Results on density of states near the Fermi level and work function for films with (11-20) faces

So far, 9 films with (11-20) faces have been calculated with PBE+D3(BJ) in GPAW 26.7.0, and their density of states near the Fermi level and work function are listed in the table. The crystal structures used here had been relaxed beforehand with PBEsol.

| crystal | crystal structure | film | DOS within 0.2 eV of the Fermi level (states/eV per atom) | work function (eV) |
|---|---|---|---|---|
| ZnSnBi2(11-20) | R3m | 6.9 Å | 0.6 | 4.30 |
| Ga2AsN(11-20) | R3m | 5.4 Å | 0.4 | 4.38 |
| Al2PN(11-20) | R-3m | 4.7 Å | 0.3 | 4.68 |
| MgBC(11-20) | P-6m2 | 5.7 Å | 0.3 | 3.35 |
| Li2Si(11-20) | R-3m | 6.5 Å | 0.2 | 3.41 |
| ZnPbPN(11-20) | P3m1 | 7.5 Å | 0.2 | 4.97 |
| SiGe2Pb(11-20) | R3m | 6.2 Å | 0.5 | 4.56 |
| SnGeSiC(11-20) | P3m1 | 5.6 Å | 0.3 | 4.79 |
| Si2Ge3C(11-20) | P3m1 | 5.6 Å | 0.3 | 4.50 |

Ranked by work function, ZnPbPN(11-20) stands at the top with 4.97 eV and MgBC(11-20) at the bottom with 3.35 eV. Here, density of states near the Fermi level seems unrelated to work function. The 3 crystals that contain nitrogen have a mean work function of 4.68 eV, and the others one of 4.15 eV. With almost equal work functions, 4.56 eV for SiGe2Pb(11-20) and 4.50 eV for Si2Ge3C(11-20), the two still differ in density of states near the Fermi level: 0.5 states/eV per atom against 0.3 states/eV per atom.